Calculated minimum direct gaps of crystals of space group R3m

Below are 14 crystals of space group R3m. Their minimum direct gaps were calculated with GLLB-SC. The program was GPAW. The structures used here come from an earlier relaxation with r2SCAN. The mean atomic mass is not a result of the calculations. It follows from the formula.

| crystal | minimum direct gap (eV) | mean atomic mass (u) |
|---|---|---|
| RbBrO3 | 6.1 | 42.7 |
| ScAlN2 | 5.6 | 25.0 |
| Rb2IBrO6 | 5.4 | 47.4 |
| GaAlP2 | 3.0 | 39.7 |
| CdZnS2 | 2.6 | 60.5 |
| HfGe2N4 | 2.1 | 54.3 |
| Ge2SnN4 | 2.0 | 45.7 |
| GaAlAs2 | 1.6 | 61.6 |
| AlInAs2 | 1.3 | 72.9 |
| MgHgSe2 | 1.0 | 95.7 |
| MgHgTeSe | 1.0 | 107.9 |
| InAlSb2 | 1.0 | 96.3 |
| Zn4CdTe4Se | 0.9 | 96.3 |
| GaAlSb2 | 0.6 | 85.1 |

RbBrO3 has the largest minimum direct gap, with 6.1 eV. GaAlSb2 has the smallest, with 0.6 eV. As a rule, a larger minimum direct gap goes with a lower mean atomic mass in this table. The tendency does not hold for MgHgTeSe and GaAlSb2. The minimum direct gap of MgHgTeSe is 1.0 eV, that of GaAlSb2 is 0.6 eV. The mean atomic mass of MgHgTeSe is 107.9 u, that of GaAlSb2 is 85.1 u, so it is higher for MgHgTeSe. Compare CdZnS2 with Ge2SnN4. The minimum direct gap is 2.6 eV for CdZnS2 and 2.0 eV for Ge2SnN4. CdZnS2 thus has the larger minimum direct gap. Its mean atomic mass is nevertheless higher, with 60.5 u versus 45.7 u. This is another exception. Group the crystals by whether they contain selenium. There are 3 that do, with a mean minimum direct gap of 1.0 eV. The others have a mean minimum direct gap of 2.8 eV. In GaAlP2 3.0 eV, GaAlAs2 1.6 eV, GaAlSb2 0.6 eV, one element moves down its group. The minimum direct gap decreases every time.